For 7 crystals that contain tungsten, the density, mean nearest-neighbour distance and formation energy were computed with PBE using GPAW, and the results are given in the table. Values of the mean atomic mass come from the chemical formula alone and are not outputs of the calculations.

| crystal | structure | mean atomic mass (u) | density (g/cm³) | mean nearest-neighbour distance (Å) | formation energy (eV/atom) |
|---|---|---|---|---|---|
| Ta2PtWSi2Ge2 | Pm | 117.8 | 12.310 | 2.54 | -0.06 |
| TaWSiGe | Pmm2 | 116.4 | 11.993 | 2.59 | -0.06 |
| TaW2N3 | P-6m2 | 98.4 | 15.542 | 2.21 | -0.41 |
| HfTaWC3 | C2/c | 96.6 | 14.155 | 2.21 | -0.51 |
| Co3Ru3WMo | P-6m2 | 95.0 | 12.094 | 2.60 | -0.03 |
| HfWSi4 | F222 | 79.1 | 8.759 | 2.55 | -0.35 |
| CrAl8W | C2/m | 45.2 | 4.963 | 2.66 | -0.09 |

Crystals with a larger mean nearest-neighbour distance generally have a lower density. The tendency does not hold for Co3Ru3WMo and HfWSi4: Co3Ru3WMo has the larger mean nearest-neighbour distance of the two, 2.60 Å against 2.55 Å, but its density, 12.094 g/cm³, is higher than that of HfWSi4, 8.759 g/cm³.